Below are 12 sheets that contain sulfur. Their interlayer binding energy, mean nearest-neighbour distance and layer spacing come from PET-OMat-S+D3(BJ) calculations carried out in UPET.

```
crystal                          form  binding energy of the two layers (J/m²)  mean nearest-neighbour distance (Å)  layer spacing (Å)
Bi2S3              parallel, S over S                                   0.1771                               2.7767              10.13
GaInTeS        turned 180°, S over Te                                   0.1878                               2.6030               8.87
GeSeS             parallel, S over Se                                   0.2114                               2.4783               6.54
HfSeS             parallel, Se over S                                   0.2463                               2.5829               6.54
GaInS2            parallel, S over In                                   0.2867                               2.4465               7.88
InS            turned 180°, S over In                                   0.2921                               2.5360               8.07
PtSeS          turned 180°, Se over S                                   0.3029                               2.4422               5.97
ZrS2      parallel, S over a deeper S                                   0.3935                               2.5597               5.73
WTeS           turned 180°, S over Te                                   0.4103                               2.5235               7.04
MoS2     turned 180°, S over a hollow                                   0.4512                               2.3982               6.10
WS2                parallel, S over W                                   0.4947                               2.4085               6.15
WSeS       parallel, Se over a hollow                                   0.5333                               2.4535               6.28
```

Bi2S3 has the largest mean nearest-neighbour distance in the table, 2.7767 Å, and MoS2 the smallest, 2.3982 Å. Comparing any two crystals, the one with the larger mean nearest-neighbour distance usually has the lower interlayer binding energy. ZrS2 and GeSeS go against this tendency: ZrS2 has the larger mean nearest-neighbour distance (2.5597 Å against 2.4783 Å), yet its interlayer binding energy, 0.3935 J/m², is higher than that of GeSeS, 0.2114 J/m². PtSeS and WSeS show that a similar mean nearest-neighbour distance need not mean a similar interlayer binding energy. The mean nearest-neighbour distances are 2.4422 Å and 2.4535 Å, the interlayer binding energies 0.3029 J/m² and 0.5333 J/m².